## Formation energy and density of crystals that contain zirconium

The table lists 16 crystals that contain zirconium with their formation energy and density. Every value comes from my r2SCAN calculations in VASP 6.6.1.

| crystal | structure | formation energy (eV/atom) | density (g/cm³) |
|---|---|---|---|
| ZrHf3Si4 | Pc | -0.89 | 9.0 |
| ZrTaSi2 | Pmmm | -0.34 | 8.1 |
| Zr2TiPb3O9 | Pm | -2.69 | 7.8 |
| Zr3HfAlN3 | P-6m2 | -1.63 | 7.7 |
| ZrHf2NbO8 | Cmmm | -3.53 | 7.5 |
| Zr2Cu | I4/mmm | -0.14 | 7.0 |
| La3Zr3In2C2 | P-4m2 | -0.44 | 6.7 |
| Ba4ZrTiSn2O12 | I4/mmm | -3.03 | 6.7 |
| ZrTi2WSi4 | Pmm2 | -0.35 | 6.3 |
| ZrSnO4 | I4_1md | -2.79 | 6.0 |
| Sr3Zr2HfO9 | P4/mmm | -3.64 | 6.0 |
| ZrHfTi2O8 | C2/m | -3.43 | 5.9 |
| ZrZnCu2Se4 | I-4 | -0.77 | 5.4 |
| ZrZnCu2Se4 | Aem2 | -0.70 | 5.4 |
| ZrHfTi2Si8 | Amm2 | -0.57 | 5.3 |
| CaZrO3 | cubic perovskite | -3.45 | 4.3 |

There is no pattern I can make out linking density to formation energy for these crystals. The spread in density is set by ZrHf3Si4, at 9.0 g/cm³, and CaZrO3, at 4.3 g/cm³.